Computed change in volume per atom and gap between filled and empty levels for arsenic-doped crystals that contain phosphorus

The table below lists the change in volume per atom and gap between filled and empty levels of 6 arsenic-doped crystals that contain phosphorus, all calculated with PBEsol in the unnamed plane-wave code.

```json
[
  {"crystal": "Cu3PSe4", "crystal structure": "I-42m", "defect": "As-doped, cell of 32 atoms", "change in volume (%)": 1.194, "gap between filled and empty levels (eV)": 0.00},
  {"crystal": "AlGa2In2P5", "crystal structure": "Cm", "defect": "As-doped, cell of 30 atoms", "change in volume (%)": 0.783, "gap between filled and empty levels (eV)": 1.27},
  {"crystal": "MgGeP2", "crystal structure": "I-42d", "defect": "As-doped, cell of 32 atoms", "change in volume (%)": 0.693, "gap between filled and empty levels (eV)": 1.27},
  {"crystal": "Zn3P2", "crystal structure": "P4_2/nmc", "defect": "As-doped, cell of 40 atoms", "change in volume (%)": 0.659, "gap between filled and empty levels (eV)": 0.19},
  {"crystal": "InP", "crystal structure": "zinc blende", "defect": "As-doped, cell of 32 atoms", "change in volume (%)": 0.655, "gap between filled and empty levels (eV)": 0.50},
  {"crystal": "AlSiP3", "crystal structure": "Pnma", "defect": "As-doped, cell of 40 atoms", "change in volume (%)": 0.487, "gap between filled and empty levels (eV)": 0.11}
]
```

In this table, the gap between filled and empty levels shows no clear dependence on the change in volume per atom.